For this exercise we take 11 point defects in crystals that contain oxygen and tabulate their maximum shift of a host atom, defect formation energy and gap between filled and empty levels, values that were calculated with r2SCAN using the unnamed code.

```
crystal,crystal structure,defect,max. shift of a host atom (Å),defect formation energy (eV),gap between filled and empty levels (eV)
Na2O,antifluorite,"Cu interstitial, cell of 49 atoms",1.2,3.63,0.00
LiNbO2,P6_3/mmc,"Li-on-Nb antisite, cell of 32 atoms",0.1,2.18,0.00
CaO,I4/mmm,"Li interstitial, +3% biaxial strain in the (001) plane, cell of 33 atoms",0.2,2.72,0.00
ScInO3,R3c,"Cu interstitial, cell of 41 atoms",0.3,4.26,0.00
CdSiSnO5,C2/c,"Cd vacancy, cell of 47 atoms",0.2,6.13,0.22
Sc2AlGaO6,Cm,"Sc vacancy (6-fold site), cell of 29 atoms",0.4,12.20,0.63
LiLa2FeO6,R-3,"O interstitial, cell of 41 atoms",0.5,1.94,1.10
ScAlO3,R3c,"O vacancy, cell of 69 atoms",0.1,7.07,2.22
YGaO3,R32,"O vacancy (next to 2 Ga and 2 Y), cell of 39 atoms",0.7,5.95,2.22
AlGa2InO6,Cm,"Al-on-Ga antisite (6-fold site), cell of 30 atoms",0.1,-3.01,2.62
SiO2,P6_322,"O vacancy (site 2 of 2), cell of 35 atoms",0.4,1.18,5.92
```

In this set of crystals, knowing the defect formation energy tells us little about the gap between filled and empty levels.

All defects considered here are neutral, and their energies are given for atoms exchanged with the pure elements.